## Crystals that contain niobium: formation energy and mean nearest-neighbour distance

For 7 crystals that contain niobium, we worked out the formation energy and mean nearest-neighbour distance. The method was PBE+D3(BJ), and the program was VASP. The table shows the values. The mean atomic mass is fixed by the formula. The calculations do not change it.

| crystal | structure | formation energy (eV/atom) | mean atomic mass (u) | mean nearest-neighbour distance (Å) |
|---|---|---|---|---|
| NbPtTe2Se2 | P2/m | −0.33 | 116.85 | 2.615 |
| Nb2W2TeSe7 | Pm | −0.64 | 102.82 | 2.563 |
| NbWSe4 | C2/m | −0.70 | 98.77 | 2.547 |
| NbGaP2I2 | P2/m | −0.17 | 79.73 | 2.563 |
| TaNb3S8 | P2/m | −1.13 | 59.68 | 2.464 |
| HfNbVS6 | P3m1 | −1.21 | 57.19 | 2.454 |
| Ti2NbMoS8 | P-6m2 | −1.16 | 45.09 | 2.426 |

Of all the crystals, NbPtTe2Se2 has the largest mean nearest-neighbour distance (2.615 Å). Ti2NbMoS8 has the smallest mean nearest-neighbour distance (2.426 Å). The mean atomic mass and the mean nearest-neighbour distance tend to rise together. A crystal with a higher mean atomic mass usually has a larger mean nearest-neighbour distance too. Compare NbWSe4 with NbGaP2I2. The mean atomic mass is higher for NbWSe4 (98.77 u) than for NbGaP2I2 (79.73 u). But the mean nearest-neighbour distance of NbWSe4 (2.547 Å) is smaller than that of NbGaP2I2 (2.563 Å).